**Longitudinal speed of sound, Poisson's ratio, minimum optical phonon frequency and transverse speed of sound in crystals that contain nitrogen**

For 13 crystals that contain nitrogen I give here the longitudinal speed of sound, Poisson's ratio, minimum optical phonon frequency and transverse speed of sound. The values come from my own calculations with PET-OMAD-S+D3(BJ), run in UPET.

| crystal | structure | longitudinal speed of sound (km/s) | Poisson's ratio | min. optical phonon at Γ (cm⁻¹) | transverse speed of sound (km/s) |
|---|---|---|---|---|---|
| Sc2Al3GaN6 | Amm2 | 9.892 | 0.1997 | 177 | 6.06 |
| Sc2Al3GaN6 | Cm | 9.795 | 0.1939 | 175 | 6.04 |
| YSc2AlN4 | Cmmm | 8.890 | 0.2316 | 134 | 5.25 |
| YSc4InN6 | Cm | 8.218 | 0.2146 | 150 | 4.95 |
| YSc2GaN4 | Cmmm | 8.042 | 0.2487 | 89 | 4.65 |
| YSc2InN4 | Cmmm | 7.704 | 0.2378 | 136 | 4.52 |
| Y2ScGaN4 | P2/m | 7.263 | 0.2577 | -57 | 4.15 |
| Y2ScGaN4 | R3m | 7.114 | 0.2959 | 90 | 3.83 |
| Hf3Ge3N8 | R-3m | 6.581 | 0.2627 | 56 | 3.73 |
| YInN2 | I4_1/amd | 6.441 | 0.2544 | 127 | 3.70 |
| TiSiGeN4 | Pm | 6.544 | 0.2996 | 98 | 3.50 |
| Al3InAs2N2 | C2 | 6.226 | 0.3017 | 98 | 3.32 |
| InN | wurtzite | 5.380 | 0.3436 | 78 | 2.63 |

I find the highest minimum optical phonon frequency for Sc2Al3GaN6 (Amm2) and the lowest for Y2ScGaN4 (P2/m), at 177 cm⁻¹ and -57 cm⁻¹ respectively. A higher minimum optical phonon frequency mostly goes with a lower Poisson's ratio in this table.

Al3InAs2N2 has a higher minimum optical phonon frequency than Y2ScGaN4 (P2/m) (98 cm⁻¹ against -57 cm⁻¹), yet its Poisson's ratio is higher: 0.3017 against 0.2577. Another case that does not fit is TiSiGeN4 compared with YSc2GaN4. With 98 cm⁻¹ against 89 cm⁻¹, TiSiGeN4 has the higher minimum optical phonon frequency, and still its Poisson's ratio of 0.2996 is higher than the 0.2487 I obtain for YSc2GaN4. I list imaginary phonon frequencies in the table as negative numbers. Any such entry shows that the structure, as given, is not stable.